Calculated with LDA in Quantum ESPRESSO: surface energy, band gap, electron affinity and ionisation energy of 7 films with (10-10) faces.

| crystal | crystal structure | film | surface energy (J/m²) | band gap (eV) | electron affinity (eV) | ionisation energy (eV) |
|---|---|---|---|---|---|---|
| Cs2ZrF6(10-10) | P-3m1 | 10.7 Å | 0.237 | 6.82 | 0.8 | 7.6 |
| ZnS(10-10) | wurtzite | 9.7 Å | 0.593 | 2.27 | 3.8 | 6.1 |
| InN(10-10) | wurtzite | 12.2 Å | 1.527 | 0.22 | 5.2 | 5.4 |
| GaCuO2(10-10) | P6_3/mmc | 7.6 Å | 0.970 | 0.78 | 4.5 | 5.3 |
| CdSe(10-10) | wurtzite | 7.4 Å | 0.377 | 1.21 | 4.6 | 5.8 |
| AlInS3(10-10) | P6_3/mmc | 13.5 Å | 0.522 | 0.74 | 5.0 | 5.7 |
| AlP(10-10) | wurtzite | 10.0 Å | 0.954 | 1.70 | 4.1 | 5.8 |

Of all entries, Cs2ZrF6(10-10) shows the largest band gap (6.82 eV) and InN(10-10) the smallest (0.22 eV). Crystals with a larger electron affinity mostly have a smaller band gap. CdSe(10-10) and GaCuO2(10-10) go against this. CdSe(10-10) has the larger electron affinity (4.6 eV against 4.5 eV), yet its band gap is larger: 1.21 eV against 0.78 eV.